## Crystals of three elements: bulk modulus, elastic constant C44, band gap and shear modulus

Calculations with revPBE in SIESTA 5.4.2 were carried out for 14 crystals of three elements. The table lists the resulting bulk modulus, elastic constant C44, band gap and shear modulus.

| crystal | structure | bulk modulus (GPa) | C44 (GPa) | band gap (eV) | shear modulus (GPa) |
|---|---|---|---|---|---|
| TiTaC2 | P4/mmm | 285.70 | 195 | 0.0 | 215.24 |
| WMoN2 | P3m1 | 274.94 | 46 | 0.0 | 66.88 |
| ZrHfN2 | P4/mmm | 242.20 | 113 | 0.0 | 144.45 |
| CrWO6 | P4/mmm | 211.06 | 67 | 0.0 | 112.26 |
| ScInN2 | P4/mmm | 164.31 | 126 | 0.3 | 108.19 |
| YIn2N3 | P-3m1 | 144.02 | 69 | 0.6 | 81.60 |
| Al2NiCu | P4/mmm | 135.10 | 110 | 0.0 | 60.47 |
| YAlN2 | P3m1 | 127.77 | 36 | 1.7 | 44.07 |
| ScInN2 | P-4m2 | 121.89 | 61 | 1.3 | 43.64 |
| NbSF2 | P4/mmm | 100.45 | 27 | 0.0 | 44.19 |
| ScGaO3 | cubic perovskite | 99.30 | 7 | 0.0 | 21.13 |
| SnSiO4 | F-43m | 94.73 | 24 | 2.3 | 15.13 |
| InBP2 | P-4m2 | 86.48 | 64 | 0.3 | 53.88 |
| CdPbTe2 | R-3m | 39.20 | 21 | 0.0 | 17.67 |

The elastic constant C44 was highest for TiTaC2 (195 GPa) and lowest for ScGaO3 (7 GPa). In most cases, the crystals with the higher shear modulus also showed the higher elastic constant C44. Against the tendency, WMoN2 shows a higher shear modulus than InBP2 (66.88 GPa vs. 53.88 GPa), while its elastic constant C44 is lower (46 GPa vs. 64 GPa). Averaged over the 3 crystals that contain oxygen, the elastic constant C44 was 33 GPa. For the rest it was 79 GPa.